### Computed formation energy and density of states near the Fermi level of crystals that contain gold

Calculations with r2SCAN, performed in VASP 6.6.1, yield the formation energy and density of states near the Fermi level of the 10 crystals that contain gold listed below. No calculation enters the mean atomic mass, which is given by the formula of each crystal.

```
crystal,structure,formation energy (eV/atom),mean atomic mass (u),DOS within 0.2 eV of the Fermi level (states/eV per atom)
SrAuO2,P4/mmm,-1.620,79.1,0.114
Al5Cu4Au,Cm,-0.248,58.6,0.208
MnAu3,Cu3Au type,-0.184,161.5,0.382
InAu3,Cu3Au type,-0.116,176.4,0.291
In8AuSb,C222,-0.089,123.7,0.421
CuAu3Sn2,Immm,-0.059,148.6,0.313
InCu2Au2Bi,I4mm,-0.048,140.8,0.321
AuSn2Pb2,Ccc2,-0.006,169.8,0.491
Au3Pb,Cu3Au type,0.072,199.5,0.309
InAuPdSb,F-43m,0.104,135.0,0.704
```

The density of states near the Fermi level and the formation energy tend to rise together across the table. An exception is In8AuSb compared with Au3Pb. Although In8AuSb has the higher density of states near the Fermi level, 0.421 states/eV per atom against 0.309 states/eV per atom, its formation energy of -0.089 eV/atom is lower than the 0.072 eV/atom of Au3Pb. With respect to the density of states near the Fermi level, the extremes are InAuPdSb at 0.704 states/eV per atom and SrAuO2 at 0.114 states/eV per atom.